**Estimated Vickers hardness, bulk modulus and longitudinal speed of sound for crystals of space group Imm2: calculated values**

The following table holds calculated values of the estimated Vickers hardness, bulk modulus and longitudinal speed of sound for 15 crystals of space group Imm2. The calculations were done with PET-OMat-S in UPET 0.3.1. Calculations of this kind do not show whether all of these crystals can be made, and some of them exist only on paper.

```
crystal      estimated Vickers hardness (GPa)  bulk modulus (GPa)  longitudinal speed of sound (km/s)
Ga2In3Sb4As                               3.3               40.59                                 3.6
GaIn2Sb2As                                3.4               42.21                                 3.7
In3SbAsP                                  3.4               46.20                                 3.9
AlGa2SbAs2                                5.1               54.79                                 4.6
Ga3SbAsP                                  5.3               56.97                                 4.6
AlIn2As2P                                 4.6               57.13                                 4.6
Al3SbAsP                                  5.4               63.85                                 5.7
Al4GaAs5                                  6.0               65.21                                 5.5
Ga2InP3                                   6.1               69.39                                 5.4
SiGe8C                                    7.4               69.75                                 5.2
Al5As4P                                   6.2               70.18                                 6.1
AlGa4AsP4                                 7.1               73.46                                 5.9
Al2GaP2N                                  8.6               99.75                                 7.4
AlGa2AsN2                                 9.9              112.57                                 6.3
B3SbAsP                                  15.8              122.13                                 7.3
```

The estimated Vickers hardness and the bulk modulus broadly rise together: the crystals with a higher estimated Vickers hardness mostly have a higher bulk modulus. An exception is seen with AlGa2SbAs2 and AlIn2As2P: AlGa2SbAs2 has the higher estimated Vickers hardness (5.1 GPa against 4.6 GPa), yet its bulk modulus (54.79 GPa) is lower than that of AlIn2As2P (57.13 GPa).